## Computed mean nearest-neighbour distance and lattice parameter b of crystals of space group P-1 that contain molybdenum

The table below lists the mean nearest-neighbour distance and lattice parameter b of 7 crystals of space group P-1 that contain molybdenum, calculated with r2SCAN in VASP. The mean atomic mass column does not come from the calculations but from the chemical formula.

| crystal | mean nearest-neighbour distance (Å) | b (Å) | mean atomic mass (u) |
|---|---|---|---|
| Li3AlMo2As2O14 | 1.78 | 5.42 | 27.89 |
| Li3GaMo2As2O14 | 1.78 | 5.45 | 29.83 |
| Li3InMo2As2O14 | 1.79 | 5.49 | 31.88 |
| Li4V2WMoO8 | 2.03 | 5.53 | 33.59 |
| TiWMoSnS8 | 2.43 | 6.77 | 58.57 |
| TaW12Mo | 2.74 | 5.27 | 177.36 |
| TiTa8NbMo2 | 2.77 | 5.44 | 148.36 |

The smallest lattice parameter b belongs to TaW12Mo, at 5.27 Å. The largest belongs to TiWMoSnS8, at 6.77 Å. Comparing the mean atomic mass with the lattice parameter b, there is no clear relation between them for this set of crystals. The lattice parameter b rises steadily along the series Li3AlMo2As2O14 5.42 Å, Li3GaMo2As2O14 5.45 Å, Li3InMo2As2O14 5.49 Å, in which one element descends its group of the periodic table.